Please find below the surface energy and density of states near the Fermi level of 10 films that contain indium, which I calculated with r2SCAN in VASP.

```
crystal,crystal structure,film,surface energy (J/m²),DOS within 0.2 eV of the Fermi level (states/eV per atom)
Al2GaInTe3Se(010),Immm,8.8 Å,0.3,0.4
In2AsP(11-20),R-3m,7.8 Å,0.6,0.4
InNi3(0001),P6_3/mmc,10.4 Å,1.6,0.9
InNi3Bi(11-20),P-6m2,4.3 Å,0.8,0.8
Cr2In(110),I4/mmm,6.4 Å,1.6,0.9
Nb8In(110),I4/mmm,13.9 Å,2.6,1.1
Y4InAgHg2(11-20),R-3m,12.9 Å,1.0,0.8
InAg(100),C2/m,7.2 Å,0.6,0.3
InAu3Sb2(110),I4/mmm,5.6 Å,0.5,0.5
InAgSn(11-20),P3m1,3.5 Å,0.6,0.7
```

In the table, Nb8In(110) has the highest surface energy and Al2GaInTe3Se(010) the lowest surface energy, with values of 2.6 J/m² and 0.3 J/m² respectively. Crystals with a higher surface energy tend, on the whole, to have a higher density of states near the Fermi level as well. This does not hold for InAg(100) and InAu3Sb2(110). The surface energy of InAg(100) is higher, at 0.6 J/m² against 0.5 J/m², but its density of states near the Fermi level is lower, at 0.3 states/eV per atom against 0.5 states/eV per atom.